We ran r2SCAN calculations in GPAW 26.7.0 for 6 crystals of space group Pmmm. The table shows the resulting band gap and effective hole mass. The mean atomic mass is taken from the formula. It is not a result of the calculations.

| crystal | band gap (eV) | hole mass (mₑ) | mean atomic mass (u) |
|---|---|---|---|
| Zr3TiO8 | 2.1 | 0.7 | 37.46 |
| BaSrTiSnO6 | 3.2 | 1.1 | 48.75 |
| Sr4ZrTi3O12 | 2.5 | 1.3 | 38.86 |
| Hf2SiSnO8 | 2.7 | 2.2 | 52.65 |
| HfTi3O8 | 2.2 | 2.2 | 37.51 |
| ZrTiO4 | 2.3 | 2.2 | 33.85 |

The band gap spans from 2.1 eV for Zr3TiO8 to 3.2 eV for BaSrTiSnO6. As a rule, a higher mean atomic mass comes with a larger band gap. There may be exceptions. Compare Zr3TiO8 (mean atomic mass 37.46 u, band gap 2.1 eV) with ZrTiO4 (mean atomic mass 33.85 u, band gap 2.3 eV). Zr3TiO8 has the higher mean atomic mass, yet the smaller band gap. Of the crystals listed, 3 contain zirconium. Their band gap averages 2.3 eV, against 2.7 eV for the others.